Computed defect formation energy, maximum atomic spin moment and maximum gap near the Fermi level for a set of point defects in crystals that contain calcium

Calculated values (r2SCAN, VASP 6.6.1) of the defect formation energy, maximum atomic spin moment and maximum gap near the Fermi level are tabulated for 9 point defects in crystals that contain calcium.

```
crystal    crystal structure                               defect  defect formation energy (eV)  max. spin moment of an atom (μB)  max. gap near the Fermi level (eV)
CaLiN                   Pnma  Ca-on-Li antisite, cell of 24 atoms                           2.1                             0.053                                1.71
CaH2                    Pnma     F interstitial, cell of 25 atoms                          −3.4                             0.087                                1.94
CaCN2                   R-3m          C vacancy, cell of 51 atoms                           3.4                             0.554                                2.03
CaGa2O4               spinel         Ca vacancy, cell of 27 atoms                           9.0                             0.431                                2.24
CaBr2                      –  Br vacancy, sheet, cell of 35 atoms                           4.5                             0.051                                3.69
CaCl2               fluorite         Cl vacancy, cell of 23 atoms                           4.7                             0.037                                4.22
RbCaF3      cubic perovskite          F vacancy, cell of 39 atoms                           6.8                             0.045                                5.51
CaLi2SiO4              I-42m  Ca-on-Li antisite, cell of 32 atoms                           3.6                             0.219                                5.52
CaCO3                   R-3c         Ca vacancy, cell of 39 atoms                          10.9                             0.149                                5.64
```

The C vacancy in CaCN2 has the largest maximum atomic spin moment (0.554 μB) and the Cl vacancy in CaCl2 the smallest maximum atomic spin moment (0.037 μB). The maximum gap near the Fermi level is of no clear help in judging the maximum atomic spin moment for these crystals.

Neutral defects are assumed throughout. The energies are referred to exchange of atoms with the pure elements.